### Overview of maximum atomic spin moment and gap between filled and empty levels for aluminium vacancies

For 14 aluminium vacancies, the table lists maximum atomic spin moment and gap between filled and empty levels. These are calculated values, obtained with HSE06@PBE in GPAW. I should mention that the crystal structures were relaxed beforehand with PBEsol, not with the method used here.

\begin{tabular}{lrrrr}
\hline
crystal & crystal structure & defect & max. spin moment of an atom (μB) & gap between filled and empty levels (eV) \\
\hline
Ga3AlN4 & P-43m & Al vacancy, cell of 31 atoms & 0.23 & 1.021 \\
GaAl3N4 & P-43m & Al vacancy, cell of 31 atoms & 0.22 & 1.118 \\
GaAlN2 & P-4m2 & Al vacancy, cell of 31 atoms & 0.17 & 1.239 \\
AlN & wurtzite & Al vacancy, +2.4\% biaxial strain in the (0001) plane, cell of 47 atoms & 0.22 & 1.179 \\
SrAl4O7 & C2/c & Al vacancy (site 2 of 2), cell of 23 atoms & 0.44 & 1.002 \\
Al2GaN3 & Cmc2\_1 & Al vacancy (site 1 of 2), cell of 47 atoms & 0.23 & 0.949 \\
Al2H2SO3 & – & Al vacancy (4-fold site), sheet, cell of 31 atoms & 0.19 & 1.003 \\
Al2O3 & C2/m & Al vacancy (4-fold site), cell of 29 atoms & 0.45 & 0.706 \\
LiAlO2 & P4\_12\_12 & Al vacancy, cell of 31 atoms & 0.37 & 1.261 \\
LiAlS2 & R3m & Al vacancy, cell of 27 atoms & 0.26 & 1.481 \\
Al2AsPO8 & I-4 & Al vacancy, cell of 23 atoms & 0.45 & 1.884 \\
LaAlO3 & Cmcm & Al vacancy (site 2 of 2), cell of 29 atoms & 0.41 & 1.357 \\
Al2SiO5 & Pnma & Al vacancy (4-fold site), cell of 31 atoms & 0.47 & 1.657 \\
AlF3 & R-3c & Al vacancy, cell of 31 atoms & 0.33 & 0.702 \\
\hline
\end{tabular}

The gap between filled and empty levels is largest for the Al vacancy in Al2AsPO8, at 1.884 eV, and smallest for the Al vacancy in AlF3, at 0.702 eV. I can't see any clear relation between maximum atomic spin moment and gap between filled and empty levels in this table.